### Computed band gaps for a set of crystals of space group Amm2

The table below lists the band gaps of 15 crystals of space group Amm2, calculated with G0W0@PBE in VASP 6.6.1. All structures were first relaxed with PBEsol and then used unchanged in the calculations. The calculations do not produce the mean atomic mass, which is determined by the formula of each crystal.

```
crystal     band gap (eV)  mean atomic mass (u)
AlGaB2N4              4.4                    22
CaTiO3                4.0                    27
NaNbO3                3.4                    33
Al4AsP3               2.0                    34
KLaTi2O6              3.4                    37
Al2Ga2AsP3            2.0                    45
Sr2HfTiO6             4.6                    50
PbTiO3                3.6                    61
ZrTiPb2O6             2.6                    65
Ga3AlAs4              1.4                    67
Ga2In2AsP3            1.3                    67
TiSnPb2O6             3.2                    68
HfTiPb2O6             2.7                    74
GaIn3As2P2            0.7                    78
In4AsP3               0.8                    78
```

Sr2HfTiO6 tops the table for band gap with 4.6 eV, while GaIn3As2P2 comes last with 0.7 eV. As a rule, though not in every case, the band gap is smaller where the mean atomic mass is higher. The tendency does not hold for Sr2HfTiO6 and NaNbO3. The mean atomic mass is 50 u for Sr2HfTiO6 and 33 u for NaNbO3, while the band gap is 4.6 eV and 3.4 eV respectively, so the band gap of Sr2HfTiO6 is larger. The comparison of PbTiO3 with Al4AsP3 also runs counter to the trend. With 61 u, PbTiO3 has the higher mean atomic mass (the value for Al4AsP3 is 34 u), but its band gap of 3.6 eV is larger than the 2.0 eV obtained for Al4AsP3. The 6 crystals that contain arsenic have a mean band gap of 1.4 eV, compared with 3.5 eV for the rest.

Whether each of these crystals can be made is not something this type of calculation can establish, and some exist only on paper.